The band gap, volume per atom and density in this table came from RPBE calculations run in GPAW, one for each of the 8 crystals of three elements.

| crystal | band gap (eV) | volume per atom (Å³) | density (g/cm³) |
|---|---|---|---|
| GaAlSb2 (P-4m2) | 0.316 | 30.909 | 4.57 |
| Mg2PbSe3 (P-3m1) | 1.161 | 24.562 | 5.55 |
| BaMo2As2 (I4/mmm) | 0.000 | 23.074 | 6.90 |
| Zn4SeS3 (P-43m) | 1.750 | 21.738 | 4.17 |
| LaPd2Si2 (I4/mmm) | 0.000 | 18.950 | 7.15 |
| MgTiO3 (cubic perovskite) | 1.679 | 11.562 | 3.45 |
| MgNi3C (Pm-3m) | 0.000 | 11.414 | 6.18 |
| InB2N3 (Cm) | 2.341 | 11.310 | 4.37 |

When we lined up band gap against density, the crystals with a larger band gap mostly had a lower density, though not in every case. Take InB2N3 and MgTiO3. InB2N3 had a larger band gap (2.341 eV vs. 1.679 eV) but a higher density (4.37 g/cm³ vs. 3.45 g/cm³), which went against the trend.